## Films that contain gallium compared by electron affinity and surface energy

This entry covers 9 films that contain gallium. Their electron affinity and surface energy come from PBEsol calculations run in Quantum ESPRESSO.

```
crystal	crystal structure	film	electron affinity (eV)	surface energy (J/m²)
GaCuSeS(010)	Cc	3.8 Å	3.626	0.39
AlGaO3(11-20)	R3m	10.8 Å	4.519	1.52
Ga2In3As2P3(010)	Imm2	8.2 Å	4.085	0.66
GaInCu2O4(11-20)	P-3m1	6.3 Å	4.343	0.80
GaInN2(100)	Pmn2_1	8.4 Å	4.705	1.45
AlGaIn3As5(11-20)	R3m	8.4 Å	3.977	0.56
Al3Ga2SbAs4(11-20)	R3m	6.1 Å	5.009	0.72
Al2Ga3As5(100)	I-4m2	4.0 Å	3.810	0.61
Al4GaSb2As3(11-20)	R3m	4.2 Å	3.815	0.55
```

The largest electron affinity belongs to Al3Ga2SbAs4(11-20), and the smallest to GaCuSeS(010). The electron affinity mostly rises along with the surface energy. AlGaO3(11-20) and Al3Ga2SbAs4(11-20) go against this: AlGaO3(11-20) has a surface energy of 1.52 J/m² and Al3Ga2SbAs4(11-20) one of 0.72 J/m², but the electron affinity is 4.519 eV for AlGaO3(11-20) and 5.009 eV for Al3Ga2SbAs4(11-20), so that of AlGaO3(11-20) is smaller.